Calculated values of the elastic constant C13, elastic constant C33, mean nearest-neighbour distance and Debye temperature for 9 crystals that contain nickel are summarized below. The calculations used SevenNet-0 as implemented in SevenNet.

<table>
<tr><th>crystal</th><th>C13 (GPa)</th><th>C33 (GPa)</th><th>mean nearest-neighbour distance (Å)</th><th>elastic Debye temperature (K)</th></tr>
<tr><td>Ni5Cu3 (R-3m)</td><td>119.1</td><td>317</td><td>2.5002</td><td>395.2</td></tr>
<tr><td>MnFe3Ni12 (P4/mmm)</td><td>152.3</td><td>223</td><td>2.5009</td><td>384.6</td></tr>
<tr><td>FeNi6Pt (P4/mmm)</td><td>191.9</td><td>240</td><td>2.4924</td><td>341.9</td></tr>
<tr><td>Al4NiAgRu2 (R-3m)</td><td>120.4</td><td>183</td><td>2.5108</td><td>316.6</td></tr>
<tr><td>Al4Ni2PtRu (R-3m)</td><td>138.7</td><td>255</td><td>2.5332</td><td>282.3</td></tr>
<tr><td>CaNi4Si2Pb (P-6m2)</td><td>46.1</td><td>81</td><td>2.4791</td><td>268.4</td></tr>
<tr><td>Mn5Ni4Pt (P4/mmm)</td><td>158.5</td><td>178</td><td>2.5411</td><td>253.5</td></tr>
<tr><td>ZrNiSn (P-62m)</td><td>109.9</td><td>140</td><td>2.6985</td><td>221.9</td></tr>
<tr><td>Ni2BiSb (P-6m2)</td><td>78.6</td><td>151</td><td>2.5793</td><td>210.3</td></tr>
</table>

Of all entries, ZrNiSn shows the largest mean nearest-neighbour distance and CaNi4Si2Pb the smallest, at 2.6985 Å and 2.4791 Å respectively. The mean nearest-neighbour distance and the Debye temperature broadly move in opposite directions: a larger mean nearest-neighbour distance usually goes with a lower Debye temperature. MnFe3Ni12 runs against this trend. Its mean nearest-neighbour distance is larger than that of CaNi4Si2Pb (2.5009 Å against 2.4791 Å), yet its Debye temperature is higher (384.6 K against 268.4 K).